The table below lists the gap between filled and empty levels, maximum shift of a host atom and maximum atomic spin moment of 12 point defects in crystals that contain nitrogen, calculated with r2SCAN+D3(BJ)-ATM in the unnamed code.

```
crystal     crystal structure                                               defect  gap between filled and empty levels (eV)  max. shift of a host atom (Å)  max. spin moment of an atom (μB)
Hf3N4                   I-43d                     N interstitial, cell of 29 atoms                                      0.16                          0.616                               0.3
HC2N3                  Cmc2_1                     N interstitial, cell of 49 atoms                                      1.34                          0.803                               0.3
MgGa2GeN4                 I-4                         Mg vacancy, cell of 39 atoms                                      0.00                          0.091                               0.3
SiGe4SnN8                 I-4                         Ge vacancy, cell of 27 atoms                                      0.51                          0.239                               0.6
ScAl3N4                 Pm-3m  N vacancy (next to 4 Al and 2 Sc), cell of 31 atoms                                      0.00                          0.193                               0.1
AlN                  wurtzite                          N vacancy, cell of 35 atoms                                      0.00                          0.053                               0.0
GaAlN2                     Cm                    Ga interstitial, cell of 49 atoms                                      0.77                          0.913                               0.1
Al3Ga2InN6                 Pm           Al vacancy (site 2 of 3), cell of 23 atoms                                      0.22                          0.288                               0.6
ScGa2N3                P6_3mc           Ga vacancy (site 1 of 2), cell of 47 atoms                                      0.38                          0.228                               0.6
MgZnSi2N4                  Pc           Si vacancy (site 1 of 2), cell of 31 atoms                                      0.47                          0.312                               0.6
InN                  wurtzite                         In vacancy, cell of 35 atoms                                      0.00                          0.279                               0.6
AlGaB4N6                   Cm            N vacancy (site 4 of 6), cell of 35 atoms                                      0.34                          0.561                               0.1
```

Taken as a whole, the table shows a tendency for the maximum shift of a host atom to be larger in crystals whose gap between filled and empty levels is larger. Not every pair follows the pattern. For the Ge vacancy in SiGe4SnN8 and the N interstitial in Hf3N4, the gaps between filled and empty levels are 0.51 eV and 0.16 eV, so the Ge vacancy in SiGe4SnN8 has the larger gap between filled and empty levels, yet the maximum shifts of a host atom are 0.239 Å and 0.616 Å, and the maximum shift of a host atom of the Ge vacancy in SiGe4SnN8 is the smaller one.